### Indium vacancies, calculated maximum shift of a host atom, defect formation energy and outward shift of the neighbours

Using VASP 6.6.1 with LDA, we computed the maximum shift of a host atom, defect formation energy and outward shift of the neighbours of 13 indium vacancies. The table gives the values.

\begin{tabular}{lrrrrr}
\hline
crystal & crystal structure & defect & max. shift of a host atom (Å) & defect formation energy (eV) & mean outward shift of neighbours (Å) \\
\hline
AlGa2In2N5 & R3m & In vacancy (site 2 of 2), cell of 39 atoms & 0.12 & 3.485 & 0.10 \\
AlGaIn4As6 & Cm & In vacancy (site 2 of 4), cell of 35 atoms & 0.51 & 3.185 & -0.42 \\
GaInP2 & P3m1 & In vacancy (site 1 of 2), cell of 31 atoms & 0.35 & 3.663 & -0.29 \\
GaInO3 & R3c & In vacancy, cell of 39 atoms & 0.23 & 9.247 & 0.14 \\
ZnIn2S4 & – & In vacancy (4-fold site), sheet, cell of 27 atoms & 0.61 & 3.277 & -0.38 \\
AlGaInAs3 & Pmm2 & In vacancy (site 1 of 2), cell of 23 atoms & 0.37 & 3.270 & -0.35 \\
InBP2 & R3m & In vacancy, cell of 27 atoms & 0.59 & -0.263 & -0.41 \\
AlGa3In2Sb6 & P3m1 & In vacancy (site 2 of 2), cell of 35 atoms & 0.52 & 1.607 & -0.49 \\
AlIn3O6 & R3 & In vacancy (site 3 of 3), cell of 39 atoms & 0.19 & 8.925 & 0.16 \\
In2Ge2O7 & Fd-3m & In vacancy, cell of 43 atoms & 0.12 & 8.597 & 0.11 \\
InSb & zinc blende & In vacancy, cell of 31 atoms & 0.50 & 2.129 & -0.50 \\
InN & wurtzite & In vacancy, cell of 35 atoms & 0.30 & 6.644 & 0.22 \\
AlGaIn4N6 & P3m1 & In vacancy (site 3 of 4), cell of 35 atoms & 0.18 & 6.693 & 0.11 \\
\hline
\end{tabular}

At the top of the range for outward shift of the neighbours was the In vacancy in InN with 0.22 Å. At the bottom was the In vacancy in InSb with -0.50 Å. There was a general trend in the table for the outward shift of the neighbours to be larger when the defect formation energy was higher. The In vacancy in GaInO3 and the In vacancy in InN went against the tendency. The defect formation energy was higher for the In vacancy in GaInO3 (9.247 eV) than for the In vacancy in InN (6.644 eV), while the outward shift of the neighbours of the In vacancy in GaInO3 (0.14 Å) was smaller than that of the In vacancy in InN (0.22 Å). We split the table into the 3 crystals that contain nitrogen and the rest. Their mean outward shifts of the neighbours were 0.14 Å and -0.24 Å. We considered neutral defects only, with energies given for exchange of atoms with the pure elements.